Table of volume per atom and density for crystals that contain iridium

Here the calculated volume per atom and density are shown for 11 crystals that contain iridium. The values come from PET-OMat-S calculations carried out in UPET. Unlike the other columns, the mean atomic mass needs no calculation, since it is fixed by the formula alone.

```
crystal       structure  volume per atom (Å³)  mean atomic mass (u)  density (g/cm³)
Co3Rh2Ir             Cm                12.700                    96           12.527
Ir3WO8             P2/m                11.259                    74           10.919
GaIr          CsCl type                14.298                   131           15.210
IrAs2            P2_1/c                18.060                   114           10.484
CoIr2Si6         I4/mmm                14.701                    68            7.679
V3Ir              Pm-3n                13.689                    86           10.464
CoPtIrRuSi8        Pmm2                15.007                    64            7.118
TiIr3        Cu3Au type                14.547                   156           17.823
TiNi6Ir2Si3          Pm                12.084                    72            9.948
Co2Cu3IrWMo          Pm                12.895                    98           12.563
NiIr2         CdI2 type                13.457                   148           18.227
```

The largest volume per atom in the table belongs to IrAs2 (18.060 Å³), and the smallest to Ir3WO8 (11.259 Å³). For these crystals, the density does not follow the volume per atom in any clear way. A density in g/cm³ is found by taking the mean atomic mass in u, dividing it by the volume per atom in Å³, and multiplying by 1.6605. Although V3Ir and NiIr2 are close in volume per atom (13.689 Å³ and 13.457 Å³), their density is clearly not the same, at 10.464 g/cm³ for V3Ir and 18.227 g/cm³ for NiIr2. It should be kept in mind that some of these crystals exist only on paper, and calculations of this kind cannot show whether all of them can be made.